Table of distance to the site's neighbours and maximum gap near the Fermi level for fluorine-doped crystals

Calculations with PBE in the unnamed plane-wave code gave distance to the site's neighbours and maximum gap near the Fermi level for 11 fluorine-doped crystals, as tabulated below.

```
crystal     crystal structure                                                               defect  mean distance to neighbours (Å)  max. gap near the Fermi level (eV)
Nb2O5                    Pbam                                            F-doped, cell of 28 atoms                             1.92                                 2.6
TiO2                   P3_121                                            F-doped, cell of 27 atoms                             1.96                                 3.3
Na6MgO4                P6_3mc                                            F-doped, cell of 44 atoms                             2.06                                 1.7
Sr2VGaO6                Fm-3m                                            F-doped, cell of 40 atoms                             2.09                                 1.4
Ga2O3                    C2/m                                            F-doped, cell of 30 atoms                             2.10                                 1.7
Lu2TaNbO8                  P2                                            F-doped, cell of 24 atoms                             2.17                                 3.6
MgZn7O8                    Pm                                            F-doped, cell of 32 atoms                             2.20                                 0.9
GaInO3                    R-3                                            F-doped, cell of 40 atoms                             2.29                                 1.3
Na2LiRh3O6               C2/m                                            F-doped, cell of 36 atoms                             2.31                                 0.3
InGaZnO4                  R3m                                            F-doped, cell of 28 atoms                             2.33                                 0.8
MnO                      R-3m  F-doped, +4.5% biaxial strain in the (0001) plane, cell of 32 atoms                             2.38                                 0.5
```

Distance to the site's neighbours generally runs against maximum gap near the Fermi level: crystals whose maximum gap near the Fermi level is larger mostly have a smaller distance to the site's neighbours. F-doped Lu2TaNbO8 and F-doped Na6MgO4 do not fit this pattern. Maximum gap near the Fermi level is larger for F-doped Lu2TaNbO8 (3.6 eV against 1.7 eV), while its distance to the site's neighbours is larger (2.17 Å against 2.06 Å). Of all entries, F-doped MnO shows the largest distance to the site's neighbours and F-doped Nb2O5 the smallest: 2.38 Å against 1.92 Å.